### Table of minimum direct gaps for crystals that contain zirconium

Below you'll find 11 crystals that contain zirconium with their minimum direct gaps. These are calculated values. The method was LDA, run in SIESTA. The geometries come from an earlier relaxation with PBEsol. That is not the method behind the values here. Mean atomic mass needs no calculation here. The formula alone gives it.

```
crystal,structure,mean atomic mass (u),minimum direct gap (eV)
ZrSi2N4,Pm,29,2.189
ZrSiO4,I4_1/amd,31,4.803
ZrSiGe2O6,Pmm2,36,2.250
Zr3TiO8,P-4m2,37,2.292
SrCaZr2O6,I-42m,41,3.679
ZrO2,Pca2_1,41,3.857
Ba3ZrTi2O9,P4/mmm,50,1.910
BaSrZr2O6,Pmm2,50,3.408
Ba2ZrHfO6,P4/mmm,64,3.375
ZrTiPb2O6,Pmm2,65,2.266
PbZrO3,cubic perovskite,69,2.349
```

ZrSiO4 has the largest minimum direct gap in the table, at 4.803 eV. Ba3ZrTi2O9 has the smallest, at 1.910 eV. There is no clear link between minimum direct gap and mean atomic mass among these crystals. With 2.292 eV and 2.266 eV, Zr3TiO8 and ZrTiPb2O6 are close in minimum direct gap. In mean atomic mass they are not, at 37 u against 65 u. Split the table by whether the crystals contain titanium. The 3 that do average 2.156 eV in minimum direct gap, the others 3.239 eV.